**Data brief: mean nearest-neighbour distance and layer spacing of sheets that contain germanium**

For each of 10 sheets that contain germanium, the table gives the mean nearest-neighbour distance and layer spacing as calculated with PBE+D3(BJ) in the unnamed code.

| crystal | form | mean nearest-neighbour distance (Å) | layer spacing (Å) |
|---|---|---|---|
| GeSeS | turned 180°, Se over Se | 2.48 | 5.787 |
| GeAsSe | 2 layers | 2.41 | 5.819 |
| GeSnSe3S | 2 layers | 2.55 | 5.865 |
| GeSnSe2S2 | 2 layers | 2.52 | 5.868 |
| Ge2SnSe3S3 | 2 layers | 2.51 | 5.899 |
| GeSn2Se5S | 3 layers | 2.60 | 5.984 |
| GeP | 2 layers | 2.36 | 6.017 |
| SiGeP2 | 2 layers | 2.30 | 6.034 |
| SiGe5AsP5 | 2 layers | 2.34 | 6.220 |
| Ga3TlGe4Te4 | 2 layers | 2.55 | 11.694 |

Sorting by layer spacing does not bring the mean nearest-neighbour distance into any clear order. Values of mean nearest-neighbour distance range from 2.30 Å for SiGeP2 to 2.60 Å for GeSn2Se5S.